### Calculated maximum atomic spin moment and volume per atom for crystals that contain indium

The table below gives the maximum atomic spin moment and volume per atom of 8 crystals that contain indium, calculated with PBE+U in VASP. Of the quantities tabulated, only the mean atomic mass is obtained from the formula rather than calculated.

```
crystal     structure  mean atomic mass (u)  max. spin moment of an atom (μB)  volume per atom (Å³)
GdMnIn4          Cmcm                111.91                              7.01                  23.9
Gd3In2As4        Pnnm                111.23                              6.91                  27.2
CsMnInF6         Imma                 46.30                              4.67                  19.2
Mn2GaInO5    P6_3/mmc                 41.60                              4.59                  13.0
VMnInO6        P4_2nm                 35.19                              3.10                  11.0
V2In2Sb2O9       Pbam                 47.94                              1.87                  14.9
RbInNiF6         Imma                 41.44                              1.84                  17.4
V2InO5           Pmmn                 37.09                              1.55                  12.9
```

As a rule, though not without exceptions, the crystals with a larger volume per atom are also those with a higher mean atomic mass. An exception is Gd3In2As4 compared with GdMnIn4: although the volume per atom of Gd3In2As4 is larger (27.2 Å³ against 23.9 Å³), its mean atomic mass is lower (111.23 u against 111.91 u). The largest volume per atom in the table belongs to Gd3In2As4 (27.2 Å³). The smallest volume per atom belongs to VMnInO6 (11.0 Å³). Among the crystals that contain oxygen, 4 in all, the mean volume per atom comes to 12.9 Å³, whereas the other entries give a mean of 21.9 Å³.

It should be borne in mind that some of these crystals exist only on paper, as calculations such as these cannot establish whether each can be made.